# Degree of spin polarisation near the Fermi level, Fermi velocity and maximum atomic spin moment for a set of crystals of two elements

Please find below the degree of spin polarisation near the Fermi level, Fermi velocity and maximum atomic spin moment of 7 crystals of two elements, which I calculated with r2SCAN+rVV10 in the unnamed plane-wave code. The structures were not relaxed in these calculations but had been relaxed with PBE before.

```
crystal         degree of spin polarisation (%)  mean Fermi velocity (×10⁵ m/s)  max. spin moment of an atom (μB)
FeNi (P4/mmm)                                56                            5.35                             2.963
CoRh (WC type)                               51                            4.49                             2.188
Co2Cu (I4/mmm)                               62                            4.28                             1.892
Ni3Ir (R-3m)                                 61                            3.19                             0.926
Ni3Ru (R-3m)                                 33                            2.92                             0.854
Ni2Cu (I4/mmm)                               72                            2.83                             0.721
Ni3Sb (R-3m)                                 49                            2.79                             0.799
```

- At 72 %, the degree of spin polarisation near the Fermi level of Ni2Cu is the highest in the table. That of Ni3Ru, at 33 %, is the lowest.
- I see no clear relation between the degree of spin polarisation near the Fermi level and the Fermi velocity in this table.
- Although the degree of spin polarisation near the Fermi level of Co2Cu and that of Ni3Ir are almost equal, at 62 % and 61 %, their Fermi velocity differs clearly: 4.28 ×10⁵ m/s against 3.19 ×10⁵ m/s.